# Crystals of space group Immm that contain oxygen: calculated volumes per atom

Listed below are 8 crystals of space group Immm that contain oxygen together with their volumes per atom, as calculated with MACE-MPA-0 in MACE 0.3.16. Only the mean atomic mass is not a calculated quantity here. It is determined by the chemical formula.

| crystal | volume per atom (Å³) | mean atomic mass (u) |
|---|---|---|
| Ca2Zn3O5 | 12.281 | 36 |
| Ce2ZrO6 | 12.844 | 52 |
| Ca2PdO3 | 13.459 | 39 |
| NaLiCu2O2 | 14.079 | 32 |
| Sr2CuO3 | 14.943 | 48 |
| CuPb2O3 | 15.634 | 88 |
| FePb2O3 | 16.249 | 86 |
| K2ZnO2 | 18.198 | 35 |

The volume per atom is largest for K2ZnO2 (18.198 Å³) and smallest for Ca2Zn3O5 (12.281 Å³). Knowing the volume per atom of a crystal here tells us little about its mean atomic mass, since the two do not appear to be related in any clear way.